Drude plasma energy, electron–phonon coupling constant and Fermi velocity of crystals of two elements from calculation

Using the unnamed code, we computed the Drude plasma energy, electron–phonon coupling constant and Fermi velocity of 8 crystals of two elements at the r2SCAN level. The results are listed in the table. The mean atomic mass is included for reference and is fixed by the formula, independent of the calculations.

| crystal | structure | Drude plasma energy (eV) | electron–phonon coupling λ | mean atomic mass (u) | mean Fermi velocity (×10⁵ m/s) |
|---|---|---|---|---|---|
| AlAg | NiAs type | 7.10 | 0.45 | 67.43 | 8.578 |
| NiRu | P4/nmm | 7.09 | 0.46 | 79.88 | 3.605 |
| LaSe | rock salt | 5.48 | 0.46 | 108.94 | 6.815 |
| Cu3Au | Cu3Au type | 7.60 | 0.16 | 96.90 | 9.000 |
| AgAu3 | Cmmm | 8.70 | 0.20 | 174.69 | 12.557 |
| Au3Pt | P-6m2 | 7.40 | 0.27 | 196.50 | 9.673 |
| TiNi3 | Cu3Au type | 2.55 | 0.08 | 55.99 | 2.237 |
| HfB | rock salt | 7.34 | 0.47 | 94.65 | 7.325 |

Values of the Drude plasma energy span the interval between 2.55 eV, found for TiNi3, and 8.70 eV, found for AgAu3. In general, the Drude plasma energy increases with the Fermi velocity, so that a higher Fermi velocity mostly goes along with a higher Drude plasma energy. This trend is not without exceptions. AlAg has a higher Fermi velocity than HfB (8.578 ×10⁵ m/s against 7.325 ×10⁵ m/s), yet its Drude plasma energy is lower (7.10 eV against 7.34 eV). Averaged over the 3 crystals that contain gold, the Drude plasma energy is 7.90 eV, against 5.91 eV for the others.